The band gap and effective hole mass of crystals of space group P-3m1

This table collects the calculated band gap and effective hole mass of 6 crystals of space group P-3m1. All values come from r2SCAN calculations carried out in VASP. Each structure had first been relaxed with rev-vdW-DF2.

```
crystal	band gap (eV)	hole mass (mₑ)
In2Ge2O5	0.509	1.2
Ga2Ge2O5	0.818	1.1
ZrSn2S6	1.264	0.9
ZrHf2S6	1.134	0.8
ZrTi2S6	0.311	0.6
Sc4PbTe7	0.663	0.4
```

There is no evident connection here between effective hole mass and band gap. The values of band gap span the interval between ZrTi2S6, with 0.311 eV, and ZrSn2S6, with 1.264 eV.